I calculated the minimum direct gap and volume per atom of 13 crystals that contain aluminium with LDA in SIESTA 5.4.2. The results are in the table. Volumes from LDA are usually slightly smaller than measured ones, which makes the densities slightly too high.

```json
[
  {"crystal": "NaAlO2 (R-3m)", "minimum direct gap (eV)": 5.3, "volume per atom (Å³)": 9.124},
  {"crystal": "AlB2N3 (Cc)", "minimum direct gap (eV)": 3.3, "volume per atom (Å³)": 8.692},
  {"crystal": "Sc3AlB2N6 (Cm)", "minimum direct gap (eV)": 1.7, "volume per atom (Å³)": 11.678},
  {"crystal": "Al3B2As3P2 (R3m)", "minimum direct gap (eV)": 0.6, "volume per atom (Å³)": 17.863},
  {"crystal": "AlN (zinc blende)", "minimum direct gap (eV)": 4.7, "volume per atom (Å³)": 10.230},
  {"crystal": "AlGaIn3P5 (R3m)", "minimum direct gap (eV)": 0.8, "volume per atom (Å³)": 23.039},
  {"crystal": "AlGe2SbSe5 (P3m1)", "minimum direct gap (eV)": 0.5, "volume per atom (Å³)": 22.612},
  {"crystal": "AlAgS2 (P3m1)", "minimum direct gap (eV)": 1.9, "volume per atom (Å³)": 17.532},
  {"crystal": "AlTlF4 (P4/mmm)", "minimum direct gap (eV)": 4.2, "volume per atom (Å³)": 13.261},
  {"crystal": "Al4GaAs5 (Imm2)", "minimum direct gap (eV)": 1.5, "volume per atom (Å³)": 22.503},
  {"crystal": "KAlC2O6 (R-3)", "minimum direct gap (eV)": 5.0, "volume per atom (Å³)": 10.820},
  {"crystal": "YAl3B2N6 (Cm)", "minimum direct gap (eV)": 0.9, "volume per atom (Å³)": 10.306},
  {"crystal": "Al2O3 (R-3c)", "minimum direct gap (eV)": 6.4, "volume per atom (Å³)": 8.344}
]
```

The minimum direct gap and the volume per atom mostly run opposite: where the minimum direct gap is larger, the volume per atom tends to be smaller. Not every pair follows the tendency. AlAgS2 has a larger minimum direct gap than YAl3B2N6 (1.9 eV against 0.9 eV), yet its volume per atom of 17.532 Å³ is larger than the 10.306 Å³ of YAl3B2N6. The same kind of exception occurs for KAlC2O6 and AlB2N3. Although KAlC2O6 has the larger minimum direct gap of the two (5.0 eV against 3.3 eV), its volume per atom is larger: 10.820 Å³ against 8.692 Å³.